For 9 nitrogen vacancies, the outward shift of the neighbours and defect formation energy were calculated with PET-MAD-S 1.6 using UPET, and the results are collected below.

| crystal | crystal structure | defect | mean outward shift of neighbours (Å) | defect formation energy (eV) |
|---|---|---|---|---|
| HfMoN2 | P-6m2 | N vacancy (next to 2 Hf and 3 Mo), cell of 31 atoms | -0.01 | 1.8 |
| Ta4Nb4CN3 | P3m1 | N vacancy (site 1 of 3), cell of 47 atoms | -0.01 | 2.9 |
| TaNb3N4 | Cm | N vacancy (next to 4 Nb and 2 Ta), cell of 23 atoms | 0.01 | 3.5 |
| ZrHf5N6 | P2/m | N vacancy (site 4 of 4), cell of 23 atoms | 0.01 | 3.2 |
| Sc2AlN3 | C2/m | N vacancy (site 2 of 4), cell of 23 atoms | 0.02 | 3.8 |
| ScAlN2 | R-3m | N vacancy (next to 6 Sc), cell of 31 atoms | 0.04 | 5.0 |
| Al2InPN2 | P3m1 | N vacancy (next to 3 Al and 1 In), cell of 23 atoms | 0.06 | 3.2 |
| YSc5N6 | P2/m | N vacancy (site 3 of 4), cell of 23 atoms | 0.06 | 4.4 |
| ScN | rock salt | N vacancy, cell of 31 atoms | 0.07 | 4.5 |

For the 4 crystals that contain scandium, the mean outward shift of the neighbours is 0.05 Å, while the other crystals average 0.01 Å. The outward shift of the neighbours mostly rises along with the defect formation energy. The N vacancy in Sc2AlN3 does not fit this tendency. Its defect formation energy is higher than that of the N vacancy in Al2InPN2 (3.8 eV against 3.2 eV), yet its outward shift of the neighbours is smaller (0.02 Å against 0.06 Å).

The defect energies are for neutral defects and for atoms exchanged with the pure elements.